Listed here are 12 crystals of space group P-43m that contain tellurium, each with its mean nearest-neighbour distance and transverse speed of sound as calculated in VASP 6.6.1 at the PBEsol level.

| crystal | mean nearest-neighbour distance (Å) | transverse speed of sound (km/s) |
|---|---|---|
| K4SnTe4 | 3.0548 | 1.258 |
| Cd3PbTe4 | 2.8652 | 0.897 |
| CdHg3Te4 | 2.8176 | 1.371 |
| Mg3Ag2Te4 | 2.7919 | 1.472 |
| Mg3CdTe4 | 2.7906 | 1.674 |
| Mg3ZnTe4 | 2.7022 | 1.800 |
| Hg4Te3S | 2.6800 | 1.206 |
| Hg4TeS3 | 2.5988 | 1.339 |
| Zn3BeTe4 | 2.5221 | 2.205 |
| Be4Te3Se | 2.3291 | 2.945 |
| Be4Te3S | 2.2631 | 3.101 |
| Be4Te3O | 2.0269 | 2.978 |

There is a general tendency for the transverse speed of sound to be lower in crystals whose mean nearest-neighbour distance is larger, with some exceptions. The tendency does not hold for CdHg3Te4 and Hg4Te3S. Although the mean nearest-neighbour distance of CdHg3Te4 is larger (2.8176 Å against 2.6800 Å), its transverse speed of sound is higher than that of Hg4Te3S (1.371 km/s against 1.206 km/s).